# Results for crystals that contain ruthenium: formation energy and volume per atom

Each of the 9 crystals that contain ruthenium below was calculated with SevenNet-0 in SevenNet 0.13.0, and the table gives the resulting formation energy and volume per atom.

| crystal | formation energy (eV/atom) | volume per atom (Å³) |
|---|---|---|
| SrTiRu6Si4 (P6/mmm) | -0.417 | 16.045 |
| NiRuSiGe (Pmn2_1) | -0.467 | 13.808 |
| NiRuSiGe (P2_1/m) | -0.449 | 13.772 |
| NiRuGe (P4/nmm) | -0.253 | 13.409 |
| Al4Ni2PtRu (R-3m) | -0.819 | 13.097 |
| SrCaZrRuO6 (I-4) | -2.511 | 13.079 |
| CoRuSi2 (P2_1) | -0.627 | 12.058 |
| Hf2Ru3N5 (I4/mmm) | -0.366 | 10.742 |
| RuMoN2 (R-3m) | 0.332 | 10.180 |

The volume per atom ranges from 10.180 Å³ for RuMoN2 up to 16.045 Å³ for SrTiRu6Si4. The formation energies do not follow the volumes per atom in any clear way in these data. Al4Ni2PtRu and SrCaZrRuO6 have nearly the same volume per atom, 13.097 Å³ and 13.079 Å³, yet their formation energies clearly differ: -0.819 eV/atom and -2.511 eV/atom.